### The minimum optical phonon frequency, bulk modulus and volume per atom of crystals that contain silicon from calculation

All values in the table were calculated with SevenNet-l3i5 in SevenNet and give the minimum optical phonon frequency, bulk modulus and volume per atom of 11 crystals that contain silicon.

| crystal | structure | min. optical phonon at Γ (cm⁻¹) | bulk modulus (GPa) | volume per atom (Å³) |
|---|---|---|---|---|
| NbSiC2 | P-4m2 | 206.27 | 182.95 | 12.370 |
| TiSiO4 | Cmmm | 143.84 | 222.35 | 9.334 |
| Zr2TiWSi4 | Pm | 113.70 | 160.70 | 16.072 |
| Zr3Co3Si2Ge | P-6 | 96.25 | 165.37 | 15.057 |
| SiC3O8 | C2 | 86.02 | 75.06 | 9.112 |
| HfTaSi | Fmmm | 84.97 | 179.89 | 17.380 |
| LuFe6Si3Ge3 | P-6m2 | 84.12 | 160.25 | 13.162 |
| NiIrSiGe | Pmn2_1 | 76.72 | 157.30 | 14.160 |
| Si5Ge7 | P3m1 | 41.51 | 69.37 | 22.339 |
| PtIrSi2 | P2_1/m | 22.23 | 177.91 | 15.067 |
| AgRu3Si2 | P6/mmm | −77.13 | 194.99 | 15.856 |

In the table, the highest bulk modulus belongs to TiSiO4 (222.35 GPa) and the lowest bulk modulus to Si5Ge7 (69.37 GPa). In this set, the minimum optical phonon frequency does not follow the bulk modulus in any clear way.

In the table, imaginary frequencies appear with a negative sign. Such a mode means that the structure is not stable as given.